For 7 point defects in crystals that contain magnesium, maximum atomic spin moment and maximum gap near the Fermi level were calculated with PBE using GPAW 26.7.0. The results are given below.

```
crystal    crystal structure                                      defect  max. spin moment of an atom (μB)  max. gap near the Fermi level (eV)
LiMgH3                   R3c                Mg vacancy, cell of 69 atoms                               0.1                                3.74
MgZnW2O8                  P2                   V-doped, cell of 48 atoms                               0.1                                2.65
MgZn2CdO4                 Pm                                    12.5% Cu                               0.6                                0.23
MgF2                P4_2/mnm                 F vacancy, cell of 23 atoms                               0.0                                4.76
MgHf2ZnO6                 R3  Hf vacancy (site 1 of 2), cell of 39 atoms                               0.4                                3.84
MgZnO2                Pmn2_1                  Fe-doped, cell of 32 atoms                               3.4                                1.01
MgCd2S3                I-4m2                  As-doped, cell of 30 atoms                               0.2                                1.21
```

A larger maximum gap near the Fermi level is mostly accompanied by a smaller maximum atomic spin moment. Compare the Hf vacancy in MgHf2ZnO6 (maximum gap near the Fermi level 3.84 eV, maximum atomic spin moment 0.4 μB) with V-doped MgZnW2O8 (maximum gap near the Fermi level 2.65 eV, maximum atomic spin moment 0.1 μB). Here the crystal with the larger maximum gap near the Fermi level has the larger maximum atomic spin moment.

Maximum atomic spin moment ranges from 0.0 μB for the F vacancy in MgF2 to 3.4 μB for Fe-doped MgZnO2. The 4 crystals that contain oxygen have a mean maximum atomic spin moment of 1.1 μB. The others have a mean of 0.1 μB.